Calculated values of effective electron mass, formation energy and density for 9 crystals of four elements are collected in the table. The calculations used r2SCAN in the unnamed code.

```
crystal      structure  electron mass (mₑ)  formation energy (eV/atom)  density (g/cm³)
AlIn3Sb3As         R3m                0.03                       -0.27             5.28
ZnInAsTe           R3m                0.05                       -0.47             5.56
GaCdCuS3            Cc                0.14                       -0.73             4.58
Al3Ga3Sb5As       P3m1                0.15                       -0.27             4.81
YSc2In3N6         I4mm                0.35                       -0.98             6.67
Si2GeSnO8           P1                0.61                       -2.30             3.43
YAlGaN3             Cm                0.63                       -1.32             4.92
Ca2ScBiO6          R-3                0.77                       -2.65             5.42
Ca2NbBiO6         Amm2                0.82                       -2.57             3.78
```

Crystals with a higher formation energy mostly have a smaller effective electron mass, though not without exceptions. Compare Al3Ga3Sb5As with ZnInAsTe: Al3Ga3Sb5As has the higher formation energy, -0.27 eV/atom against -0.47 eV/atom, and still its effective electron mass (0.15 mₑ) is larger than that of ZnInAsTe (0.05 mₑ). On average, the formation energy is -2.51 eV/atom for the 3 crystals that contain oxygen and -0.67 eV/atom for the others.